# Films that contain silver, calculated surface energy, minimum direct gap and mean nearest-neighbour distance

Below are the calculated surface energy, minimum direct gap and mean nearest-neighbour distance of 7 films that contain silver. All values were obtained with r2SCAN+D4 in the unnamed plane-wave code.

```
crystal,crystal structure,film,surface energy (J/m²),minimum direct gap (eV),mean nearest-neighbour distance (Å)
AgGaS2(110),I-42d,6.1 Å,0.6,2.4,2.2802
InAg2BS4(100),I-4,5.5 Å,0.6,1.3,2.1235
Ag2S3(100),Fdd2,12.0 Å,0.6,1.2,2.2251
KAg2AsO4(100),I-42m,8.8 Å,0.5,1.1,1.9610
Li4CuAgSb2(11-20),R3m,9.2 Å,0.6,0.5,2.6340
Ga2AgAsSe2(100),I-4m2,4.0 Å,0.5,0.4,2.3740
Ag2O3(110),Fdd2,16.2 Å,1.8,0.3,1.9808
```

At 2.6340 Å, the mean nearest-neighbour distance of Li4CuAgSb2(11-20) is the largest in the set. That of KAg2AsO4(100), 1.9610 Å, is the smallest. In these data, the surface energy gives no clear indication of the mean nearest-neighbour distance.